**Calculated mean nearest-neighbour distance, Poisson's ratio, shear modulus and formation energy for crystals that contain cerium**

The table lists the mean nearest-neighbour distance, Poisson's ratio, shear modulus and formation energy of 6 crystals that contain cerium, calculated with MACE-MPA-0+D3(BJ) in MACE.

```
crystal           mean nearest-neighbour distance (Å)  Poisson's ratio  shear modulus (GPa)  formation energy (eV/atom)
Ce3ZrO8 (P4/mmm)                                2.306             0.34                   71                       -3.63
Ce3ZrO8 (C2/m)                                  2.278             0.34                   69                       -3.64
Ce3HfO8 (C2/m)                                  2.261             0.35                   66                       -3.67
Ce2SnO6 (P-3m1)                                 2.260             0.34                   67                       -2.99
Ce3TiO8 (C2/m)                                  2.197             0.38                   54                       -3.43
Ce2AlGaO6 (R-3)                                 2.008             0.31                   78                       -3.11
```

Broadly, a higher shear modulus goes with a lower Poisson's ratio in this set. Moving one element down its group does not shift the Poisson's ratio consistently: Ce3TiO8 0.38, Ce3ZrO8 (C2/m) 0.34, Ce3HfO8 0.35. Of all entries, Ce3TiO8 has the highest Poisson's ratio, at 0.38, and Ce2AlGaO6 the lowest, at 0.31.